# Mean nearest-neighbour distance, net spin moment per atom and density across crystals of space group P6_3/mmc that contain oxygen

The table lists the mean nearest-neighbour distance, net spin moment per atom and density of 11 crystals of space group P6_3/mmc that contain oxygen, all calculated with PBE in VASP.

```
crystal,mean nearest-neighbour distance (Å),net moment per atom (μB),density (g/cm³)
GaInCu2O5,1.989,0.215,6.0
MnInO3,2.004,0.790,6.0
InCoO3,1.976,0.336,6.4
NdO,2.375,1.932,7.0
MnPbO3,2.089,0.600,7.8
InFeO3,2.028,0.904,6.0
Ba2Mn2Sb2O,2.573,1.391,5.5
LaCrO3,2.053,0.600,5.5
MnAgO2,2.055,0.999,6.4
BaSrMn2O6,2.102,0.600,5.6
NiAgO2,2.002,0.232,7.0
```

Of all entries, NdO shows the largest net spin moment per atom (1.932 μB), while GaInCu2O5 shows the smallest (0.215 μB). As a rule, the crystals with the larger mean nearest-neighbour distance also show the larger net spin moment per atom. One exception involves MnPbO3 and InFeO3. Although MnPbO3 has the larger mean nearest-neighbour distance, with 2.089 Å against 2.028 Å, its net spin moment per atom of 0.600 μB is smaller than that of InFeO3, 0.904 μB. The comparison of LaCrO3 with MnInO3 gives a further counterexample. Here LaCrO3 has the larger mean nearest-neighbour distance (2.053 Å against 2.004 Å), and its net spin moment per atom nonetheless is smaller (0.600 μB against 0.790 μB).